For 12 crystals of space group P4_2/mmc, we calculated the mean nearest-neighbour distance and density with PBE in VASP, and the results are collected in the table below. Only the mean atomic mass is derived from the formula, not from the calculations.

| crystal | mean nearest-neighbour distance (Å) | mean atomic mass (u) | density (g/cm³) |
|---|---|---|---|
| BaTiSnPbO6 | 2.1740 | 60.71 | 7.5 |
| LiPbN | 2.1553 | 76.05 | 7.3 |
| ZrCoAs | 2.5764 | 75.03 | 7.2 |
| BaSrHfNbO6 | 2.2182 | 59.23 | 7.0 |
| PdSe | 2.4686 | 92.70 | 6.8 |
| BaCaLuAsO6 | 2.0929 | 52.33 | 6.6 |
| TaO2F | 1.9658 | 57.99 | 6.3 |
| CuO | 1.9605 | 39.77 | 5.9 |
| CuSe | 2.4336 | 71.26 | 5.5 |
| GaCuSi | 2.5215 | 53.78 | 5.4 |
| CuS | 2.3046 | 47.80 | 4.3 |
| KSrN | 2.6317 | 46.91 | 2.8 |

- Crystals with a higher density tend to have a higher mean atomic mass as well.
- One departure from this trend involves BaTiSnPbO6 and PdSe: although the density of BaTiSnPbO6 is higher (7.5 g/cm³ versus 6.8 g/cm³), its mean atomic mass, 60.71 u, is lower than that of PdSe, 92.70 u.
- Although its atoms are heavier, PdSe is the less dense of the two because they take up more room: 22.659 Å³ per atom against 13.514 Å³ for BaTiSnPbO6. Since density is mean atomic mass over volume per atom, the larger volume outweighs the higher mass.
- In BaCaLuAsO6 and CuSe we find one more exception: BaCaLuAsO6 has the higher density (6.6 g/cm³ vs. 5.5 g/cm³), while its mean atomic mass is lower (52.33 u vs. 71.26 u).
- Despite heavier atoms, CuSe falls below BaCaLuAsO6 in density. Each atom of CuSe occupies 21.665 Å³, compared with 13.120 Å³ in BaCaLuAsO6, and since density is mean atomic mass over volume per atom, this larger volume decides the comparison.
- The density ranges from 2.8 g/cm³ for KSrN to 7.5 g/cm³ for BaTiSnPbO6.

PBE usually gives volumes slightly larger than measured, and therefore densities slightly too low.